For 13 crystals that contain sulfur I ran r2SCAN calculations in GPAW to get the band gaps. The values are in the table. I took the mean atomic mass from the formula, not from the calculations. Whether every crystal here can be made is not something these calculations show. Some are only on paper.

```json
[
  {"crystal": "Pd4Se5S3 (R3)", "mean atomic mass (u)": 76, "band gap (eV)": 0.00},
  {"crystal": "HgS (NiAs type)", "mean atomic mass (u)": 116, "band gap (eV)": 0.00},
  {"crystal": "ZnPbS2 (P4mm)", "mean atomic mass (u)": 84, "band gap (eV)": 0.00},
  {"crystal": "SrAg4CS (P-6m2)", "mean atomic mass (u)": 80, "band gap (eV)": 0.00},
  {"crystal": "HgPb2S3 (Immm)", "mean atomic mass (u)": 119, "band gap (eV)": 0.15},
  {"crystal": "BaAg2SnS4 (I222)", "mean atomic mass (u)": 75, "band gap (eV)": 0.81},
  {"crystal": "CoSbS (P2_13)", "mean atomic mass (u)": 71, "band gap (eV)": 0.85},
  {"crystal": "Na2SnBiAsS6 (P3)", "mean atomic mass (u)": 58, "band gap (eV)": 1.15},
  {"crystal": "BaAg2S2 (P-3m1)", "mean atomic mass (u)": 83, "band gap (eV)": 1.30},
  {"crystal": "KAuH2S2 (Pm)", "mean atomic mass (u)": 50, "band gap (eV)": 1.50},
  {"crystal": "TiS2 (I-42d)", "mean atomic mass (u)": 37, "band gap (eV)": 1.72},
  {"crystal": "CdZnS2 (P6_3mc)", "mean atomic mass (u)": 60, "band gap (eV)": 1.83},
  {"crystal": "Zn3CdS4 (P-43m)", "mean atomic mass (u)": 55, "band gap (eV)": 2.31}
]
```

I see a tendency for the band gap to be smaller where the mean atomic mass is higher. BaAg2S2 and BaAg2SnS4 do not fit the trend: mean atomic mass 83 u against 75 u, yet band gap 1.30 eV against 0.81 eV, so the band gap of BaAg2S2 is larger. The same kind of break shows up for HgPb2S3 and Pd4Se5S3. With 119 u, HgPb2S3 has a higher mean atomic mass than Pd4Se5S3 with 76 u, but HgPb2S3 ends up with the larger band gap, 0.15 eV versus 0.00 eV. For ZnPbS2 and BaAg2S2 the mean atomic mass is almost the same (84 u, 83 u). The band gap is not: 0.00 eV for ZnPbS2, 1.30 eV for BaAg2S2.